Values of density of states near the Fermi level and work function are given for 11 films that contain carbon. All were calculated with LDA in GPAW 26.7.0. Lattice parameters and atomic positions come from an earlier relaxation with r2SCAN.

```
crystal,crystal structure,film,DOS within 0.2 eV of the Fermi level (states/eV per atom),work function (eV)
Si4SnC(100),Imm2,7.1 Å,0.30,5.030
Si3Ge4C(11-20),P3m1,5.6 Å,0.25,4.885
Si3C(11-20),P3m1,8.5 Å,0.16,4.874
YC2(001),I4/mmm,15.4 Å,0.32,4.676
W6C5(110),C2/m,13.1 Å,0.41,4.611
TaC(110),zinc blende,13.6 Å,0.38,4.392
YNiC2(010),Amm2,4.5 Å,0.72,4.339
TiTa2C3(001),Immm,14.0 Å,0.34,4.333
ZrHfC2(10-10),R-3m,4.7 Å,0.88,4.141
TaNbC(11-20),P3m1,7.8 Å,0.62,3.831
ZrTiCN(110),P4/mmm,11.2 Å,0.36,3.468
```

Of all entries, Si4SnC(100) has the largest work function, 5.030 eV, and ZrTiCN(110) the smallest work function, 3.468 eV. Where the density of states near the Fermi level is higher, the work function is mostly smaller. An exception is YNiC2(010): its density of states near the Fermi level is higher than that of ZrTiCN(110) (0.72 states/eV per atom against 0.36 states/eV per atom), but its work function is larger (4.339 eV against 3.468 eV).